The following table summarizes the outward shift of the neighbours and defect formation energy calculated for 7 chromium vacancies in crystals that contain sulfur, where every calculation used PET-OMat-S in UPET.

```
crystal     crystal structure                                                                defect  mean outward shift of neighbours (Å)  defect formation energy (eV)
TaCr3Ag2S8               R-3m                                          Cr vacancy, cell of 27 atoms                                   0.1                          3.31
Cr4AlCuS8               F-43m                                          Cr vacancy, cell of 27 atoms                                   0.1                          3.21
CrCuS2                    R3m  Cr vacancy, +3% biaxial strain in the (0001) plane, cell of 27 atoms                                   0.0                          2.23
Cr4Se3S3                   R3                            Cr vacancy (site 1 of 4), cell of 29 atoms                                   0.0                          2.17
TiCrS4                   Cmmm                                          Cr vacancy, cell of 23 atoms                                   0.1                          3.79
Cr2HgS4                spinel                                          Cr vacancy, cell of 27 atoms                                   0.1                          3.83
NaCrS2                   R-3m                                          Cr vacancy, cell of 27 atoms                                   0.2                          3.78
```

Across the table, the defect formation energy generally follows the outward shift of the neighbours: where the outward shift of the neighbours is larger, the defect formation energy is usually higher too. For the Cr vacancy in NaCrS2 and the Cr vacancy in Cr2HgS4 the tendency does not hold. With 0.2 Å, the outward shift of the neighbours of the Cr vacancy in NaCrS2 is larger than the 0.1 Å of the Cr vacancy in Cr2HgS4, yet its defect formation energy, 3.78 eV, is lower than 3.83 eV. The highest defect formation energy in the table is found for the Cr vacancy in Cr2HgS4, at 3.83 eV, and the lowest for the Cr vacancy in Cr4Se3S3, at 2.17 eV.